**The Poisson's ratio, elastic constant C33 and shear modulus of crystals of space group P-6m2**

The 9 crystals of space group P-6m2 in the table below are compared by their Poisson's ratio, elastic constant C33 and shear modulus. Every entry is a calculated value, obtained with PET-OMat-S as implemented in UPET.

```
crystal     Poisson's ratio  C33 (GPa)  shear modulus (GPa)
Y2MgC2               0.3764     244.96                   23
Al7Co                0.4379     114.41                   11
Ni2AsI               0.3986      95.46                   17
Mn3GaFe3Bi           0.2357     146.05                   41
Fe7Ru                0.1048     231.44                  121
MgTaHg6              0.3896     113.85                   15
Mn3Pd               -0.2198     192.18                   82
CoRu2Mo              0.2903     404.11                  111
CdNi2Au2Ge           0.4332     193.48                   18
```

The spread in shear modulus is bounded by Al7Co, at 11 GPa, and Fe7Ru, at 121 GPa. A higher Poisson's ratio usually goes along with a lower shear modulus, although the pattern is not strict. One departure from the rule concerns CdNi2Au2Ge and MgTaHg6. Although CdNi2Au2Ge has the higher Poisson's ratio (0.4332, compared with 0.3896), its shear modulus of 18 GPa is higher than the 15 GPa of MgTaHg6.